**Computed effective electron mass and band gap of selected crystals of three elements**

The effective electron mass and band gap of 17 crystals of three elements were calculated with r2SCAN, using VASP 6.6.1, and are collected in the table. Geometries were taken from a prior relaxation with PBEsol. Mean atomic masses were determined from the formulas and are not computed results.

| crystal | electron mass (mₑ) | band gap (eV) | mean atomic mass (u) |
|---|---|---|---|
| AlIn4Sb5 (R3m) | 0.028 | 0.410 | 110 |
| In2PBr (Pmn2_1) | 0.384 | 1.172 | 85 |
| Sr4GeBr4 (P-43m) | 0.168 | 0.434 | 83 |
| Al3Sb2As (P3m1) | 0.138 | 0.834 | 67 |
| Al2SbAs (P-4m2) | 0.187 | 1.074 | 63 |
| SiSnS4 (C2) | 0.751 | 2.045 | 46 |
| NbInO4 (Cmmm) | 0.691 | 2.524 | 45 |
| ScInO3 (R3c) | 0.403 | 3.479 | 42 |
| InBN2 (R3m) | 0.196 | 1.142 | 38 |
| InPO4 (P3_121) | 0.487 | 3.818 | 35 |
| ScAsO4 (I4_1/a) | 0.844 | 4.017 | 31 |
| InB3N4 (P-43m) | 0.837 | 3.881 | 25 |
| ZrSi3O8 (P-4m2) | 0.715 | 5.236 | 25 |
| Si3GeO8 (Cmmm) | 0.439 | 4.694 | 24 |
| Si3GeO8 (R-3) | 0.416 | 3.563 | 24 |
| CrPO5 (P4/n) | 2.817 | 1.584 | 23 |
| Si5GeN8 (R-3m) | 0.335 | 2.990 | 23 |

The effective electron mass ranges from 0.028 mₑ for AlIn4Sb5 to 2.817 mₑ for CrPO5. Crystals with a larger band gap tend to have a larger effective electron mass. Comparing Si3GeO8 (Cmmm) with CrPO5 gives a counterexample. The band gap of Si3GeO8 (Cmmm) (4.694 eV) exceeds that of CrPO5 (1.584 eV), while the effective electron mass of Si3GeO8 (Cmmm) (0.439 mₑ) is smaller than that of CrPO5 (2.817 mₑ). A similar departure occurs for Si3GeO8 (R-3) and SiSnS4. Although Si3GeO8 (R-3) has the larger band gap (3.563 eV, compared with 2.045 eV for SiSnS4), the effective electron mass of Si3GeO8 (R-3) is smaller, at 0.416 mₑ against 0.751 mₑ. For the 3 crystals that contain phosphorus, the effective electron mass averages 1.229 mₑ. The other crystals average 0.439 mₑ.